**Crystals of three elements: calculated volume per atom and bulk modulus**

The table below lists the volume per atom and bulk modulus of 8 crystals of three elements, as calculated with RPBE in the unnamed code.

| crystal | volume per atom (Å³) | bulk modulus (GPa) |
|---|---|---|
| CdHg2Se3 (P3m1) | 31.72 | 37.0 |
| Mg3GaN (Pm-3m) | 16.40 | 68.3 |
| Mg3GaP (Pm-3m) | 24.03 | 39.7 |
| Mg3GaC (Pm-3m) | 17.71 | 59.7 |
| Al2NiRu (P4/mmm) | 13.17 | 167.8 |
| CdHg2S3 (P3m1) | 27.74 | 44.2 |
| ZrTiH2 (Pmmm) | 11.82 | 112.9 |
| CdHg2Te3 (P3m1) | 38.37 | 29.0 |

The bulk modulus ranges from 29.0 GPa for CdHg2Te3 to 167.8 GPa for Al2NiRu. In general, crystals with a larger volume per atom have a lower bulk modulus, although the relation is not strict. The tendency is not followed by Al2NiRu and ZrTiH2. Here Al2NiRu has the larger volume per atom, 13.17 Å³ compared with 11.82 Å³, while its bulk modulus of 167.8 GPa is higher than the value of 112.9 GPa for ZrTiH2. Averaged over the 3 crystals that contain cadmium, the bulk modulus is 36.7 GPa. For the others, the average is 89.7 GPa. A monotonic decrease in bulk modulus is seen down the group in the series CdHg2S3 44.2 GPa, CdHg2Se3 37.0 GPa, CdHg2Te3 29.0 GPa.